Crystals that contain phosphorus and their calculated minimum optical phonon frequency and estimated Vickers hardness

Listed below are 15 crystals that contain phosphorus together with their minimum optical phonon frequency and estimated Vickers hardness. These quantities were computed at the PBEsol level, and VASP was used for all calculations.

| crystal | structure | min. optical phonon at Γ (cm⁻¹) | estimated Vickers hardness (GPa) |
|---|---|---|---|
| B2PN | Pmc2_1 | 241.8 | 33 |
| Al2PN | Pmc2_1 | 130.2 | 10 |
| B4Sb3P | P-43m | 130.0 | 15 |
| Al3P2N | I-4m2 | 119.6 | 8 |
| Al4AsP3 | P-43m | 113.8 | 7 |
| Al2BAs2P | I-4m2 | 102.7 | 8 |
| Al4As3P | I-42m | 99.0 | 6 |
| GaB2SbP2 | P3m1 | 84.2 | 12 |
| Al5As4P | Imm2 | 74.3 | 6 |
| Al3SbAsP | Cm | 72.9 | 6 |
| Al4As2PN | R3m | 54.5 | 5 |
| Ga4Sb2AsP | Cm | 44.5 | 6 |
| AlIn3Sb3P | R3m | 40.4 | 4 |
| Al2In3SbP4 | Cm | 36.8 | 5 |
| In4Sb3P | P-4m2 | 35.4 | 3 |

In most cases, the minimum optical phonon frequency is higher where the estimated Vickers hardness is higher. An exception is found for GaB2SbP2 and Al4AsP3. The estimated Vickers hardness of GaB2SbP2 is higher (12 GPa against 7 GPa), yet its minimum optical phonon frequency is lower (84.2 cm⁻¹ against 113.8 cm⁻¹). The lowest minimum optical phonon frequency is obtained for In4Sb3P, with 35.4 cm⁻¹, and the highest for B2PN, with 241.8 cm⁻¹.